### Crystals that contain iridium: c-axis Drude plasma energy, density and basal-plane product of resistivity and mean free path

The table below covers 6 crystals that contain iridium. The c-axis Drude plasma energy, density and basal-plane product of resistivity and mean free path in it were calculated with PBEsol, using VASP 6.6.1.

```
crystal   structure  c-axis Drude plasma energy (eV)  density (g/cm³)  basal-plane product of resistivity and mean free path (×10⁻¹⁶ Ω m²)
Ir3Mo         P-6m2                             4.99            19.49                                                                 6.05
AgIr        WC type                             3.14            16.37                                                                 6.20
TiTaIr2      P4/mmm                             4.11            16.87                                                                 8.65
IrSn      NiAs type                             5.09            13.43                                                                 9.95
BaIr2Bi2     I4/mmm                             4.12            12.24                                                                19.84
YIr2Si2      I4/mmm                             5.46            10.87                                                                20.48
```

For density, the two ends are Ir3Mo at 19.49 g/cm³ and YIr2Si2 at 10.87 g/cm³. Now compare basal-plane product of resistivity and mean free path with density: crystals with a larger basal-plane product of resistivity and mean free path mostly have a lower density. Against the trend, TiTaIr2 has a larger basal-plane product of resistivity and mean free path than AgIr, 8.65 ×10⁻¹⁶ Ω m² against 6.20 ×10⁻¹⁶ Ω m², and a density that is higher, 16.87 g/cm³ against 16.37 g/cm³.